## Calculated volume per atom and density for crystals of space group P-3m1

For 8 crystals of space group P-3m1, the volume per atom and density were computed at the PET-MAD-S 1.6+D3(BJ) level with UPET 0.3.1. The table gives the results. The mean atomic mass listed here is derived from the formula rather than calculated.

| crystal | volume per atom (Å³) | density (g/cm³) | mean atomic mass (u) |
|---|---|---|---|
| Al2SeS | 23.25 | 2.9 | 41.2 |
| Pd3P2S8 | 22.80 | 3.6 | 49.1 |
| ZrSeS | 24.03 | 4.7 | 67.4 |
| Sn2Se3S | 25.23 | 5.6 | 84.4 |
| CdI2 | 35.55 | 5.7 | 122.1 |
| Hf5Se4S6 | 23.35 | 6.6 | 93.4 |
| BiTe | 34.80 | 8.0 | 168.3 |
| WTeS | 21.51 | 8.8 | 114.5 |

As the mean atomic mass grows, the density tends to grow with it, though not in every case. CdI2 and Hf5Se4S6 go against this tendency. CdI2 has the higher mean atomic mass (122.1 u against 93.4 u), yet its density, 5.7 g/cm³, is lower than that of Hf5Se4S6, 6.6 g/cm³.

Despite its heavier atoms, CdI2 has a lower density than Hf5Se4S6, because each atom in CdI2 occupies 35.55 Å³ while each atom in Hf5Se4S6 occupies 23.35 Å³. The density spans from 2.9 g/cm³ for Al2SeS to 8.8 g/cm³ for WTeS.